Calculated mean nearest-neighbour distance, density and band gap for crystals that contain yttrium

Calculations with revPBE in VASP supplied the mean nearest-neighbour distance, density and band gap for the 10 crystals that contain yttrium listed here.

| crystal | structure | mean nearest-neighbour distance (Å) | density (g/cm³) | band gap (eV) |
|---|---|---|---|---|
| YZrHf2 | Pmm2 | 3.206 | 8.891 | 0.000 |
| KYHf2O6 | Amm2 | 2.153 | 6.751 | 4.060 |
| Ba2YNbO6 | Fm-3m | 2.261 | 5.768 | 2.841 |
| YSc2InN4 | I4/mmm | 2.339 | 5.579 | 0.749 |
| Y2GaInO6 | P-6m2 | 2.096 | 5.481 | 2.147 |
| Y2O3 | P-3m1 | 2.291 | 5.352 | 4.188 |
| YScGa2O6 | R3 | 2.044 | 5.160 | 3.255 |
| YScN2 | C2/m | 2.314 | 5.018 | 0.177 |
| YAlO3 | R-3 | 1.994 | 4.644 | 4.856 |
| YSc2AlN4 | I4/mmm | 2.164 | 4.548 | 0.456 |

- The largest band gap in the table belongs to YAlO3 (4.856 eV), the smallest to YZrHf2 (0.000 eV).
- Crystals with a larger mean nearest-neighbour distance tend, on the whole, to have a smaller band gap.
- The trend fails for Y2O3 against Y2GaInO6: Y2O3 leads in mean nearest-neighbour distance (2.291 Å against 2.096 Å), but its band gap is larger (4.188 eV against 2.147 eV).